Maximum shift of a host atom and outward shift of the neighbours of point defects in crystals that contain cadmium

The table lists maximum shift of a host atom and outward shift of the neighbours for 19 point defects in crystals that contain cadmium. All values were calculated with PET-OMat-S in UPET.

| crystal | crystal structure | defect | max. shift of a host atom (Å) | mean outward shift of neighbours (Å) |
|---|---|---|---|---|
| HgCdTe2 | P3m1 | Hg-on-Cd antisite, cell of 36 atoms | 0.011 | 0.01 |
| MgZn5Cd2O8 | P3m1 | Mg-on-Zn antisite (site 5 of 5), cell of 48 atoms | 0.015 | −0.01 |
| MgZnCdS3 | P3m1 | Mg-on-Zn antisite, cell of 24 atoms | 0.070 | 0.07 |
| Cd2Hg2SeS3 | R3m | Se-on-S antisite (site 2 of 3), cell of 32 atoms | 0.079 | 0.08 |
| MgIn4CdSe8 | F-43m | Mg-on-In antisite, cell of 28 atoms | 0.110 | −0.04 |
| Cd2TeSe | R3m | Se-on-Te antisite, −1.2% biaxial strain in the (0001) plane, cell of 28 atoms | 0.133 | −0.13 |
| Zn4CdTe4Se | R3m | Zn vacancy (site 1 of 4), cell of 29 atoms | 0.137 | −0.10 |
| Zn3CdAs8 | C222 | Cd-on-Zn antisite (site 2 of 2), cell of 24 atoms | 0.145 | 0.13 |
| CdCl2 | – | Cd vacancy, sheet, cell of 35 atoms | 0.175 | 0.17 |
| MgZn2CdSe4 | P-42m | Mg vacancy, cell of 31 atoms | 0.190 | −0.14 |
| Zn2CdS3 | P3m1 | Zn vacancy (site 1 of 2), cell of 23 atoms | 0.199 | 0.00 |
| BeCdSn2As4 | I-42m | Be vacancy, cell of 31 atoms | 0.207 | −0.20 |
| BaCd2P2 | P-3m1 | Cd-on-P antisite, cell of 30 atoms | 0.218 | 0.16 |
| Li2ZnCdP2 | R3m | P vacancy (next to 3 Cd, 4 Li and 1 Zn), cell of 23 atoms | 0.357 | 0.00 |
| Cd2HgS3 | P3m1 | S vacancy (next to 4 Cd), −1% biaxial strain in the (0001) plane, cell of 23 atoms | 0.746 | −0.25 |
| Zn2CdSeS2 | P3m1 | Se vacancy, cell of 23 atoms | 0.785 | −0.13 |
| Cd5Te3Se2 | Cm | Cd-on-Te antisite (site 3 of 3), cell of 30 atoms | 1.038 | −0.06 |
| Cd3Te2Se | C2 | Te-on-Cd antisite (next to 2 Se and 2 Te), cell of 24 atoms | 1.105 | 0.25 |
| ZnCdTe2 | R3m | Te vacancy (next to 1 Cd and 3 Zn), cell of 27 atoms | 1.600 | 0.01 |

No clear tendency links the outward shift of the neighbours to the maximum shift of a host atom in these data. The largest maximum shift of a host atom in the table is that of the Te vacancy in ZnCdTe2, 1.600 Å. The smallest is that of the Hg-on-Cd antisite in HgCdTe2, 0.011 Å. The mean maximum shift of a host atom is 0.671 Å for the 6 crystals that contain tellurium and 0.254 Å for all others.